The table lists the elastic constant C12, mean nearest-neighbour distance, elastic constant C13 and Poisson's ratio of 18 crystals of space group P4/mmm. All values were calculated with SevenNet-0 in SevenNet.

```
crystal      C12 (GPa)  mean nearest-neighbour distance (Å)  C13 (GPa)  Poisson's ratio
Fe2CoRhN         104.7                                2.051     130.91             0.38
K2NbVO6           80.9                                2.112      87.38             0.26
Sr2ScNbO6         77.9                                2.161      74.85             0.27
BaSrRu2O6        118.3                                2.165     113.81             0.34
Ca2SnPbO6        109.9                                2.218      60.45             0.28
BaHf2SnO6        106.7                                2.254      95.64             0.29
Ca3MgO4           58.5                                2.256      63.24             0.23
BeFeNi2          102.2                                2.344     136.48             0.41
Ca2MgSbN          36.0                                2.505      52.51             0.28
MgZnS2            33.8                                2.583      59.60             0.29
Ga2FePt           93.3                                2.586     107.64             0.37
Al2CuIr          147.2                                2.615     169.47             0.45
NiPt             126.2                                2.641     212.97             0.36
NbCo2Pt          217.2                                2.658     141.99             0.38
FeNiPt2          167.0                                2.660     152.22             0.34
TaAlRu2          192.1                                2.672     216.25             0.39
Ti2Ta2NbRu5      207.0                                2.709     214.46             0.43
Sr2SbF            29.9                                2.811      19.36             0.30
```

As a rule, a higher Poisson's ratio comes with a higher elastic constant C13 here, with some exceptions. Sr2SbF and K2NbVO6 go against this. Sr2SbF has the higher Poisson's ratio (0.30 against 0.26), yet its elastic constant C13 is lower (19.36 GPa against 87.38 GPa). Averaged over the 3 crystals that contain calcium, the Poisson's ratio is 0.26. For the others it is 0.35.